# Maximum shift of a host atom and density of states near the Fermi level of oxygen interstitials in crystals that contain boron

Below are 7 oxygen interstitials in crystals that contain boron with their maximum shift of a host atom and density of states near the Fermi level, calculated with r2SCAN using the unnamed code.

```
crystal	crystal structure	defect	max. shift of a host atom (Å)	DOS within 0.4 eV of the Fermi level (states/eV per atom)
TiB	Pnma	O interstitial, cell of 33 atoms	0.4	0.447
Co9Ge4B2	I-42m	O interstitial, cell of 31 atoms	0.3	0.495
Re7B3	P6_3mc	O interstitial, cell of 41 atoms	0.3	0.470
TiB2	P6/mmm	O interstitial, cell of 25 atoms	0.2	0.174
Ta2BP	R-3m	O interstitial, cell of 29 atoms	0.2	0.329
TaB	rock salt	O interstitial, cell of 33 atoms	0.2	0.188
WB	I4_1/amd	O interstitial, cell of 33 atoms	0.2	0.285
```

- The O interstitial in Co9Ge4B2 has the highest density of states near the Fermi level in the table, at 0.495 states/eV per atom. The O interstitial in TiB2 has the lowest density of states near the Fermi level, at 0.174 states/eV per atom.
- Ordering the crystals by rising maximum shift of a host atom puts them roughly in order of rising density of states near the Fermi level too.
- Compare the O interstitial in TiB and the O interstitial in Co9Ge4B2. The maximum shift of a host atom is 0.4 Å for the O interstitial in TiB and 0.3 Å for the O interstitial in Co9Ge4B2, so the O interstitial in TiB has the larger maximum shift of a host atom. Still, its density of states near the Fermi level of 0.447 states/eV per atom is lower than the 0.495 states/eV per atom of the O interstitial in Co9Ge4B2.